This table holds calculated density, formation energy and mean nearest-neighbour distance for 20 crystals that contain lead. I ran the calculations in VASP at the PBEsol level.

```
crystal      structure  density (g/cm³)  formation energy (eV/atom)  mean nearest-neighbour distance (Å)
AgPb3       Cu3Au type             11.4                      0.0918                               3.3483
InPb         CsCl type              9.6                      0.0177                               3.3106
PbSb            P4/mmm              9.0                      0.1014                               3.1037
Pb4SeS3           R-3m              7.9                     -0.5479                               2.9651
Ca3CdPt3Pb        R-3m              9.2                     -0.2332                               2.9084
ZnPdPb8           P2/c             11.1                     -0.0263                               2.8697
GaAu4Pb             R3             15.1                     -0.0123                               2.7768
ZnPbSe2           R-3m              7.8                     -0.4418                               2.7681
Si5Ge2Pb5         Pmm2              6.5                      0.3551                               2.5758
MnCo3Ge3Pb          R3             10.0                      0.0130                               2.3823
ZrNb2Pb3O9        Cmmm              8.5                     -2.2388                               2.1845
BaNaRePbO6       F-43m              7.8                     -1.8912                               2.1230
ScPb2BiO6         Pmm2              8.8                     -1.6541                               2.1219
CdPbO3            R-3c              8.5                     -0.8277                               2.1021
TiSnPb2O6         Imm2              8.6                     -1.9480                               2.0469
ZrTiPb2O6         P4mm              8.0                     -2.4928                               2.0384
Ca2MnPbO6         I4/m              6.1                     -2.0444                               2.0212
Pb4TeSO10           Cm              7.2                     -1.2636                               1.9021
SiGe2PbO8         Pmmm              6.7                     -1.5994                               1.8912
GePbB2O6           R-3              6.0                     -2.0379                               1.5507
```

Where the formation energy is higher, the mean nearest-neighbour distance tends to be larger too. One deviation concerns Pb4TeSO10 and ZrNb2Pb3O9: with -1.2636 eV/atom against -2.2388 eV/atom, Pb4TeSO10 has the higher formation energy, yet its mean nearest-neighbour distance, 1.9021 Å, is smaller than the 2.1845 Å of ZrNb2Pb3O9. The same break occurs between Si5Ge2Pb5 and Pb4SeS3, too. In my data Si5Ge2Pb5 has a formation energy of 0.3551 eV/atom and Pb4SeS3 one of -0.5479 eV/atom, so the formation energy of Si5Ge2Pb5 is higher. Even so, the mean nearest-neighbour distance of Si5Ge2Pb5 comes out at 2.5758 Å, which is smaller than the 2.9651 Å of Pb4SeS3. I split the table into the 10 crystals that contain oxygen and the others. The mean formation energy is -1.7998 eV/atom for the first group and -0.0683 eV/atom for the second.